# A look at band gap, formation energy and mean nearest-neighbour distance in crystals that contain zinc

None of the numbers below were measured. The band gap, formation energy and mean nearest-neighbour distance of these 9 crystals that contain zinc were calculated with MS0 in VASP.

```
crystal	band gap (eV)	formation energy (eV/atom)	mean nearest-neighbour distance (Å)
CsZn4AsP2 (P4/mmm)	0.2	-0.286	2.60
Sc3ZnO (Pm-3m)	0.0	-1.461	2.37
Mg3Zn2O5 (R-3m)	3.4	-2.296	2.11
CsZn4Sb2As (P4/mmm)	0.0	-0.187	2.82
Zn2HgS3 (R3m)	1.1	-0.562	2.37
CsZn4AsN2 (P4/mmm)	0.0	0.104	2.33
CsZn4Bi2As (P4/mmm)	0.0	-0.108	2.85
MgZn2S3 (R3m)	3.0	-1.075	2.36
Na2ZnSnSe3S (Cm)	0.8	-0.792	2.56
```

- Among the 4 crystals that contain caesium, the mean band gap is 0.1 eV. The remaining crystals average 1.7 eV.
- The band gap generally moves against the formation energy. Crystals with a higher formation energy mostly show a smaller band gap, even if not all of them do.
- Compare Zn2HgS3 with Sc3ZnO. Zn2HgS3 has a higher formation energy, -0.562 eV/atom against -1.461 eV/atom, and still its band gap, at 1.1 eV, is larger than that of Sc3ZnO, at 0.0 eV.